## Computed density, effective hole mass and formation energy of crystals of three elements

This table collects calculated density, effective hole mass and formation energy for 9 crystals of three elements. The method throughout is PBE, and the program is VASP 6.6.1.

| crystal | density (g/cm³) | hole mass (mₑ) | formation energy (eV/atom) |
|---|---|---|---|
| Al4GaP5 (I-4) | 2.65 | 0.321 | -0.5880 |
| CsLiS (P6_3/mmc) | 3.37 | 0.943 | -1.1242 |
| MgSiAs2 (I-42d) | 3.49 | 0.214 | -0.3132 |
| NaAg3I4 (P-43m) | 4.62 | 0.593 | -0.6050 |
| Sr2TeO (R-3m) | 4.99 | 0.391 | -1.9788 |
| BaSnO2 (R3m) | 5.47 | 1.122 | -1.8110 |
| ZrSO (P4/nmm) | 5.55 | 0.480 | -2.4912 |
| HfAu2S3 (Cc) | 6.43 | 1.102 | -0.6830 |
| HfTiO4 (R-3m) | 7.90 | 0.654 | -3.1041 |

The highest density in the table belongs to HfTiO4 (7.90 g/cm³). The lowest density belongs to Al4GaP5 (2.65 g/cm³). The density and the formation energy tend to run in opposite directions here. Where the density is higher, the formation energy is mostly lower.

One exception is HfAu2S3. Its density is higher than that of Sr2TeO (6.43 g/cm³ against 4.99 g/cm³), yet its formation energy is higher (-0.6830 eV/atom against -1.9788 eV/atom). For the 4 crystals that contain oxygen, the mean density comes to 5.98 g/cm³. The remaining crystals give a mean of 4.11 g/cm³.